Below are 9 films with (0001) faces. For each one, the table gives mean nearest-neighbour distance, net spin moment per atom and work function. The values come from PBE calculations in VASP.

```
crystal,crystal structure,film,mean nearest-neighbour distance (Å),net moment per atom (μB),work function (eV)
CrW2Sn6(0001),–,"7 Å, W at the surface",2.822,0.5,4.3
CrSn2(0001),–,"7 Å, Cr at the surface",2.858,1.1,4.1
FeTc(0001),–,"9 Å, Fe at the surface",2.640,1.4,4.5
TbY2(0001),–,"9 Å, Y at the surface",3.518,2.3,3.5
NiIr2(0001),–,"13 Å, Ir at the surface",2.577,0.2,5.5
Tb(0001),–,"9 Å, Tb at the surface",3.520,6.2,3.3
Fe3Ni2(0001),–,"8 Å, Fe at the surface",2.350,2.0,3.8
Fe3Co2(0001),R-3m,4.1 Å,2.302,2.4,4.3
Ni(0001),hcp,4.1 Å,2.444,0.7,5.0
```

The net spin moment per atom ranges from 0.2 μB for NiIr2(0001) to 6.2 μB for Tb(0001). Compare net spin moment per atom and work function. In most cases, the crystal with the larger net spin moment per atom has the smaller work function. Fe3Co2(0001) and Fe3Ni2(0001) are one exception. The net spin moment per atom of Fe3Co2(0001) is larger (2.4 μB against 2.0 μB). But its work function is larger (4.3 eV against 3.8 eV).